This file holds formation energy and volume per atom for 9 crystals of four elements. The values come from PBE calculations run in CP2K. Note on mean atomic mass: it is derived from the formula alone.

| crystal | mean atomic mass (u) | formation energy (eV/atom) | volume per atom (Å³) |
|---|---|---|---|
| ZrTiNb2N4 (C2/m) | 47.6 | -1.4201 | 10.982 |
| NbVAg2O6 (R3) | 45.6 | -1.6818 | 12.229 |
| Hf2ZnHgO6 (R32) | 71.9 | -2.4254 | 12.548 |
| AlGa2SbN4 (P-42m) | 43.0 | -0.1220 | 13.344 |
| NbWSi3Ge (Amm2) | 72.3 | -0.2935 | 14.696 |
| NiPtRu2Ge4 (Pm) | 93.3 | -0.2968 | 15.336 |
| Si3Ge3SnC (Cm) | 54.1 | 0.1937 | 20.338 |
| ScInGeTe4 (I-4m2) | 106.1 | -0.5430 | 30.928 |
| ReWMoSe9 (P3m1) | 98.1 | 0.2224 | 31.099 |

ReWMoSe9 has the highest formation energy in the table, 0.2224 eV/atom. Hf2ZnHgO6 has the lowest formation energy, -2.4254 eV/atom. Sorting by volume per atom roughly sorts by formation energy too. Crystals with a larger volume per atom mostly have a higher formation energy.

Compare ScInGeTe4 and AlGa2SbN4. ScInGeTe4 has the larger volume per atom, 30.928 Å³ against 13.344 Å³. But its formation energy is lower, -0.5430 eV/atom against -0.1220 eV/atom. 4 crystals in the table contain germanium. Their mean formation energy is -0.2349 eV/atom, against -1.0854 eV/atom for the rest.